Crystals of space group P6_3/mmc compared by net spin moment per atom, density of states near the Fermi level and degree of spin polarisation near the Fermi level

For 10 crystals of space group P6_3/mmc, the following table gives the net spin moment per atom, density of states near the Fermi level and degree of spin polarisation near the Fermi level as calculated with r2SCAN in VASP 6.6.1. Before these calculations, all structures were relaxed with PBE. Unlike the other columns, the mean atomic mass needs no calculation: it comes straight from the formula.

| crystal | mean atomic mass (u) | net moment per atom (μB) | DOS within 0.2 eV of the Fermi level (states/eV per atom) | degree of spin polarisation (%) |
|---|---|---|---|---|
| TiHI | 58.59 | 0.67 | 0.9 | 100 |
| BaVSe3 | 85.04 | 0.20 | 0.5 | 84 |
| InCoNi | 77.48 | 0.58 | 1.1 | 61 |
| Ru2Si | 76.74 | 0.41 | 0.9 | 47 |
| MnNiGe | 62.09 | 1.22 | 0.6 | 46 |
| Ce3Al | 111.84 | 0.67 | 2.1 | 43 |
| InCoO3 | 44.35 | 0.72 | 0.9 | 43 |
| MnPtGe | 107.55 | 1.36 | 0.4 | 16 |
| MnInPt | 121.61 | 1.41 | 0.3 | 7 |
| MnGaPt | 106.58 | 1.36 | 0.3 | 0 |

- Looking down the degree of spin polarisation near the Fermi level column, the largest value belongs to TiHI (100 %) and the smallest to MnGaPt (0 %).
- The degree of spin polarisation near the Fermi level and the net spin moment per atom mostly pull in opposite directions here: a higher degree of spin polarisation near the Fermi level usually comes with a smaller net spin moment per atom.
- Not every crystal fits, though. TiHI has a higher degree of spin polarisation near the Fermi level than Ru2Si (100 % against 47 %), yet a larger net spin moment per atom (0.67 μB against 0.41 μB).